# Calculated minimum direct gap, ionisation energy and electron affinity of films with (100) faces that contain germanium

VASP 6.6.1 calculations at the PBE level gave the minimum direct gap, ionisation energy and electron affinity of 7 films with (100) faces that contain germanium shown in the table. Before the calculations, the structures were relaxed using PBEsol.

| crystal | crystal structure | film | minimum direct gap (eV) | ionisation energy (eV) | electron affinity (eV) |
|---|---|---|---|---|---|
| Si3Ge2(100) | C2/m | 9.8 Å, H-capped | 1.0 | 4.38 | 3.36 |
| SiGe(100) | I-4m2 | 7.9 Å, H-capped | 1.1 | 4.57 | 3.44 |
| SiGe4Sn(100) | Imm2 | 4.1 Å, H-capped | 1.5 | 4.85 | 3.36 |
| Si3Ge(100) | Fmm2 | 5.8 Å, H-capped | 1.9 | 5.10 | 3.44 |
| MgGeO3(100) | C2/m | 18.5 Å | 2.9 | 7.89 | 5.05 |
| GeSnO4(100) | P-42_1m | 9.2 Å | 1.7 | 7.95 | 6.27 |
| GeO2(100) | – | 11 Å, O at the surface | 2.2 | 8.44 | 6.28 |

The minimum direct gap ranges from 1.0 eV for Si3Ge2(100) to 2.9 eV for MgGeO3(100). There is a tendency for the ionisation energy to be higher in crystals whose minimum direct gap is larger. Si3Ge(100) has a larger minimum direct gap than GeSnO4(100) (1.9 eV against 1.7 eV), but its ionisation energy is lower (5.10 eV against 7.95 eV). Averaged over the 3 crystals that contain oxygen, the minimum direct gap is 2.3 eV, compared with 1.4 eV for the remaining crystals.